Results for crystals that contain nitrogen: band gaps

We calculate the band gaps of 15 crystals that contain nitrogen with GLLB-SC, using GPAW 26.7.0, and collect the values in the table below. A relaxation with LDA precedes these calculations and supplies the crystal structures. Unlike the other columns, the mean atomic mass requires no calculation beyond the formula.

```
crystal      structure  mean atomic mass (u)  band gap (eV)
LiSi2N3         Cmc2_1                 17.52          8.111
KNO3              Pmmn                 20.22          5.510
Mg4SiGe3N8          P1                 28.45          5.495
SiGeN2O             Cm                 28.95          6.111
Si3Ge3N8            C2                 29.59          4.960
HfSi5N8            I-4                 30.78          5.886
Zn2SiGeN4           Pc                 35.94          4.465
Zn4SiGe3N8          P1                 38.72          3.822
YAlGa2N4            Pm                 38.92          3.188
Ge3N4             P31c                 39.13          4.063
Sc3AlIn2N6        C2/m                 39.63          2.613
SnH5CI2BrN2         Pm                 41.46          0.924
InAlN2          Pmc2_1                 42.45          2.701
SnH5CI3N2         Amm2                 45.37          0.689
K2Zn3TeN2       P6/mmm                 53.74          2.309
```

Of all entries, LiSi2N3 reaches the largest band gap (8.111 eV), while SnH5CI3N2 shows the smallest (0.689 eV). A larger band gap tends to go with a lower mean atomic mass in this table. Counter to this tendency, the mean atomic mass of SiGeN2O (28.95 u) is higher than that of KNO3 (20.22 u), even though the band gap of SiGeN2O is larger (6.111 eV vs 5.510 eV). Among the 7 crystals that contain silicon, the mean band gap is 5.550 eV, against 2.750 eV for all other entries.